We calculated the Young's modulus, lattice parameter a and elastic constant C11 of 15 crystals with the rock-salt structure with PBE. The runs were done in SIESTA. The table below collects the results.

| crystal | Young's modulus (GPa) | a (Å) | C11 (GPa) |
|---|---|---|---|
| NbC | 503 | 4.4909 | 668.0 |
| MoC | 414 | 4.3743 | 665.1 |
| ZrP | 203 | 5.2878 | 346.2 |
| TiP | 204 | 5.0000 | 320.0 |
| LaS | 104 | 5.9071 | 196.0 |
| GeS | 124 | 5.4759 | 185.3 |
| GeSe | 106 | 5.7375 | 163.3 |
| ScSb | 90 | 5.8959 | 152.6 |
| GeTe | 97 | 6.0637 | 145.6 |
| LaTe | 54 | 6.5009 | 143.5 |
| LuBi | 84 | 6.2297 | 138.1 |
| ScBi | 78 | 6.0458 | 133.6 |
| PbS | 73 | 6.0403 | 121.5 |
| SrSe | 68 | 6.3141 | 95.0 |
| BaS | 64 | 6.4429 | 94.1 |

Crystals with a larger lattice parameter a tend to have a lower Young's modulus. The trend is not strict. GeTe and PbS run against this trend. GeTe has the larger lattice parameter a (6.0637 Å against 6.0403 Å). Yet its Young's modulus is higher (97 GPa against 73 GPa). At 6.5009 Å, LaTe shows the largest lattice parameter a of the set. MoC shows the smallest, with 4.3743 Å.